Using CP2K with PBE, the band gap, volume per atom and lattice parameter c were calculated for each of 6 crystals of space group P4/nmm that contain bromine, and the table records the results.

<table>
<tr><th>crystal</th><th>band gap (eV)</th><th>volume per atom (Å³)</th><th>c (Å)</th></tr>
<tr><td>SrIBr</td><td>3.049</td><td>39.446</td><td>7.7658</td></tr>
<tr><td>PbIBr</td><td>1.556</td><td>38.371</td><td>7.6843</td></tr>
<tr><td>BaBrF</td><td>4.865</td><td>26.358</td><td>7.6123</td></tr>
<tr><td>SnIBr</td><td>1.321</td><td>37.208</td><td>7.6031</td></tr>
<tr><td>SrBrF</td><td>4.861</td><td>22.873</td><td>7.4625</td></tr>
<tr><td>CdIBr</td><td>0.000</td><td>33.210</td><td>7.3353</td></tr>
</table>

At one end of the range stood SrIBr, with a lattice parameter c of 7.7658 Å, the largest lattice parameter c in the table. At the other end stood CdIBr, with 7.3353 Å. The table showed a tendency for the lattice parameter c to be larger in crystals whose volume per atom was larger. One exception was SnIBr. Its volume per atom of 37.208 Å³ was larger than the 26.358 Å³ of BaBrF, but its lattice parameter c of 7.6031 Å was smaller than the 7.6123 Å of BaBrF. With PBE, calculated volumes are usually a little too large, so the densities came out slightly low.